In the table, 12 crystals that contain gallium are listed together with their Debye temperature, estimated Vickers hardness, minimum optical phonon frequency and maximum zone-centre phonon frequency without LO shift, obtained from PBEsol calculations performed in GPAW 26.7.0.

```
crystal                elastic Debye temperature (K)  estimated Vickers hardness (GPa)  min. optical phonon at Γ (cm⁻¹)  max. phonon at Γ, no LO shift (cm⁻¹)
Ga2AsP (P-4m2)                                 371.1                              6.93                               83                                   352
AlGa4As5 (I-4)                                 336.9                              6.22                               86                                   345
AlGa2As3 (P3m1)                                343.1                              6.18                               54                                   363
Al3Ga3SbAs5 (P3m1)                             327.6                              5.58                               36                                   370
AlGaSbAs (I2_12_12_1)                          303.5                              5.24                               65                                   352
Ga2SbAs (Pmn2_1)                               283.2                              5.23                               50                                   258
Ga2InSbAs2 (I-4m2)                             267.0                              4.78                               53                                   242
AlGa2Sb3 (I-4m2)                               264.0                              4.62                               52                                   326
Al2GaSb3 (I-4m2)                               272.4                              4.50                               55                                   334
Al2GaInSb4 (Cm)                                248.9                              4.12                               38                                   310
GaIn3Sb2As2 (Cm)                               226.7                              3.81                               35                                   243
GaIn4Sb5 (Imm2)                                205.1                              3.39                               35                                   204
```

For AlGa2As3 and Ga2InSbAs2, the minimum optical phonon frequencies agree closely (54 cm⁻¹ and 53 cm⁻¹), while the Debye temperature is 343.1 K for the first and 267.0 K for the second. A broad positive relation between minimum optical phonon frequency and Debye temperature is observed: a higher minimum optical phonon frequency mostly goes with a higher Debye temperature.

A counterexample is Ga2InSbAs2, whose minimum optical phonon frequency (53 cm⁻¹) is higher than that of Al3Ga3SbAs5 (36 cm⁻¹) but whose Debye temperature (267.0 K) is lower than the value for Al3Ga3SbAs5 (327.6 K). AlGaSbAs and AlGa2As3 likewise depart from the tendency. The minimum optical phonon frequency of AlGaSbAs is higher (65 cm⁻¹ versus 54 cm⁻¹), but its Debye temperature of 303.5 K is lower than the 343.1 K obtained for AlGa2As3. Separating the 9 crystals that contain antimony from the others gives mean minimum optical phonon frequencies of 47 cm⁻¹ and 74 cm⁻¹, respectively.